# Shear modulus and Debye temperature of crystals that contain copper

This table covers shear modulus and Debye temperature for 6 crystals that contain copper. The numbers come from calculations. They were run in VASP 6.6.1 with AM05.

\begin{tabular}{lrrr}
\hline
crystal & structure & shear modulus (GPa) & elastic Debye temperature (K) \\
\hline
Zn2NiCu & Pmmm & 50 & 349 \\
CuSe & zinc blende & 11 & 167 \\
ScGaCu2O4 & P-3m1 & 50 & 450 \\
NaCu2 & cubic Laves & 37 & 347 \\
GaInCu2O4 & P-3m1 & 44 & 381 \\
Mg2AlCuSe4 & I-42m & 20 & 263 \\
\hline
\end{tabular}

The Debye temperature tends to follow the shear modulus. Crystals whose shear modulus is higher mostly have a Debye temperature that is higher. Zn2NiCu and GaInCu2O4 break this trend. Zn2NiCu has the higher shear modulus of the two, 50 GPa against 44 GPa. Yet its Debye temperature is lower: 349 K against 381 K. Keep one limit in mind. The calculations do not show which crystals can be made. Some exist only in theory.